**Calculated surface energy and mean nearest-neighbour distance for films that contain aluminium**

This table covers 9 films that contain aluminium. For each, the surface energy and mean nearest-neighbour distance were computed with PET-OMat-S. UPET was used.

\begin{tabular}{lrrrr}
\hline
crystal & crystal structure & film & surface energy (J/m²) & mean nearest-neighbour distance (Å) \\
\hline
Al5Mo(10-10) & P6\_322 & 8.5 Å & 1.9 & 2.6871 \\
AlIn3Pt2(010) & Cmmm & 18.8 Å & 0.9 & 2.6618 \\
Al6Co(010) & Immm & 9.4 Å & 1.1 & 2.5897 \\
BaAlGeF(101) & P4/nmm & 7.7 Å & 0.6 & 2.5632 \\
Al4Co(001) & I4/m & 3.8 Å & 0.9 & 2.5181 \\
AlNiPtAs(100) & Pmn2\_1 & 3.7 Å & 0.9 & 2.4072 \\
Sc4AlN5(100) & I4/m & 13.9 Å & 1.6 & 2.1083 \\
ScAlN2(11-20) & P3m1 & 6.7 Å & 1.4 & 1.8952 \\
TiAlN2(11-20) & P3m1 & 9.5 Å & 1.6 & 1.8862 \\
\hline
\end{tabular}

In this table, no clear relation is seen between surface energy and mean nearest-neighbour distance.